Scandium vacancies: defect formation energy, outward shift of the neighbours and maximum shift of a host atom

Each row of the table is one of 12 scandium vacancies. The columns give the defect formation energy, outward shift of the neighbours and maximum shift of a host atom. All entries were obtained with MACE-MPA-0+D3(BJ) in MACE 0.3.16.

```
crystal    crystal structure                                                                defect  defect formation energy (eV)  mean outward shift of neighbours (Å)  max. shift of a host atom (Å)
NaScO2                  R-3m                                          Sc vacancy, cell of 27 atoms                          13.4                                 0.233                            0.2
Sc2GaInO6                 R3                            Sc vacancy (site 1 of 2), cell of 39 atoms                          12.5                                 0.194                            0.2
ScInO3                   R32                                          Sc vacancy, cell of 39 atoms                          12.9                                 0.191                            0.2
YSc2AlO6                  Cm                            Sc vacancy (site 1 of 2), cell of 29 atoms                          10.3                                 0.187                            1.0
LaSc3N4                 Cmmm                            Sc vacancy (site 2 of 2), cell of 31 atoms                           9.3                                 0.163                            0.2
Sc3AlInN5               Imm2                            Sc vacancy (site 1 of 3), cell of 29 atoms                           7.7                                 0.148                            0.2
Sc2AlInO6                 R3                            Sc vacancy (site 1 of 2), cell of 39 atoms                          12.6                                 0.145                            0.3
Sc3In2N5                R-3m                            Sc vacancy (site 1 of 2), cell of 29 atoms                           6.8                                 0.138                            0.1
ScBiTeO2                Fmm2   Sc vacancy, −2% biaxial strain in the (110) plane, cell of 24 atoms                           6.8                                 0.123                            0.2
ScAlN2                  R-3m  Sc vacancy, +2% biaxial strain in the (0001) plane, cell of 31 atoms                           8.2                                 0.091                            0.1
ScAlIn2O6              P-6m2                                          Sc vacancy, cell of 39 atoms                          12.4                                 0.047                            0.1
Sc2Te3                  R-3m                                          Sc vacancy, cell of 34 atoms                           0.9                                -0.005                            0.1
```

Sorted by defect formation energy, the table starts with the Sc vacancy in Sc2Te3 at 0.9 eV. It ends with the Sc vacancy in NaScO2 at 13.4 eV. Where the outward shift of the neighbours is larger, the defect formation energy is mostly higher too. The Sc vacancy in Sc3AlInN5 does not fit this pattern when set beside the Sc vacancy in ScAlIn2O6. Its outward shift of the neighbours is larger, 0.148 Å against 0.047 Å. Its defect formation energy is lower, 7.7 eV against 12.4 eV. Taken together, the 7 crystals that contain oxygen average 11.6 eV in defect formation energy. The remaining crystals average 6.6 eV. Each defect is neutral. Its energy counts exchanged atoms against the pure elements.